Results for point defects in crystals that contain silicon, outward shift of the neighbours and maximum shift of a host atom

This log entry collects the outward shift of the neighbours and maximum shift of a host atom of 17 point defects in crystals that contain silicon, calculated at the PBEsol level in VASP 6.6.1.

```
crystal,crystal structure,defect,mean outward shift of neighbours (Å),max. shift of a host atom (Å)
BeCo2Si,Heusler,"Be vacancy, cell of 31 atoms",0.01,0.022
WSi2,I4/mmm,"Si-on-W antisite, −3.6% biaxial strain in the (001) plane, cell of 27 atoms",0.02,0.022
Si6GeSn,P-42m,"Si-on-Ge antisite, cell of 32 atoms",-0.04,0.039
TaSiAs,P4/nmm,"As-on-Si antisite, cell of 24 atoms",0.03,0.054
BeSiP2,R3m,"Be vacancy, cell of 51 atoms",-0.12,0.122
CoNiSi4,R-3m,"Co vacancy, cell of 23 atoms",-0.04,0.123
SiGe2Sn,R3m,"Sn-on-Si antisite (site 2 of 2), cell of 32 atoms",0.15,0.150
Si8GeSn3,Cm,"Ge-on-Sn antisite (site 2 of 3), cell of 36 atoms",-0.14,0.153
CaSiO3,P-1,"O vacancy (site 4 of 9), cell of 29 atoms",-0.14,0.160
Si3Sn,P-4m2,"Sn-on-Si antisite (next to 4 Si), cell of 32 atoms",0.18,0.185
Mg2Si,antifluorite,"Mg vacancy, cell of 47 atoms",0.10,0.186
Si3Ge3N8,Pm,"N vacancy (site 7 of 8), cell of 27 atoms",-0.14,0.192
Si14GeSn,P-42m,"Si vacancy (site 5 of 5), cell of 31 atoms",-0.18,0.196
Hf2SiSnO8,I-4m2,"Hf vacancy (4-fold site), cell of 23 atoms",-0.01,0.261
SiGe3N4O2,P1,"Ge vacancy (site 3 of 3), cell of 29 atoms",-0.01,0.346
Si4GeC3,P-43m,"C vacancy, cell of 31 atoms",0.08,0.425
Si6GeC5,Cm,"C vacancy (site 1 of 5), cell of 23 atoms",-0.18,0.808
```

Across these crystals, maximum shift of a host atom and outward shift of the neighbours do not follow each other in any evident way.